## A look at crystals that contain cobalt through their density of states near the Fermi level, net spin moment per atom and degree of spin polarisation near the Fermi level

The table below lists the density of states near the Fermi level, net spin moment per atom and degree of spin polarisation near the Fermi level of 7 crystals that contain cobalt, all calculated with revPBE in SIESTA. These calculations start from structures that had already been relaxed, using PBEsol rather than the method applied here.

| crystal | DOS within 0.2 eV of the Fermi level (states/eV per atom) | net moment per atom (μB) | degree of spin polarisation (%) |
|---|---|---|---|
| CoAgAu2 (C2/m) | 0.926 | 0.45 | 70 |
| Al5CoW2 (P4/mmm) | 0.404 | 0.21 | 59 |
| CoNiPt2 (Pmmm) | 1.113 | 0.83 | 56 |
| InCoAu (P6_3/mmc) | 0.970 | 0.29 | 55 |
| CoIr2 (CdI2 type) | 1.054 | 0.55 | 16 |
| CoRu (P3m1) | 1.057 | 0.58 | 3 |
| Co4NiRu3 (Amm2) | 1.119 | 0.74 | 2 |

No crystal here exceeds CoNiPt2 in net spin moment per atom, which reaches 0.83 μB, and none falls below Al5CoW2, at 0.21 μB. As a rule of thumb, the density of states near the Fermi level follows the net spin moment per atom here. A crystal whose net spin moment per atom is larger mostly has a density of states near the Fermi level that is higher. One exception is CoAgAu2. Its net spin moment per atom of 0.45 μB is larger than the 0.29 μB of InCoAu, but its density of states near the Fermi level, at 0.926 states/eV per atom, is lower than that of InCoAu, at 0.970 states/eV per atom.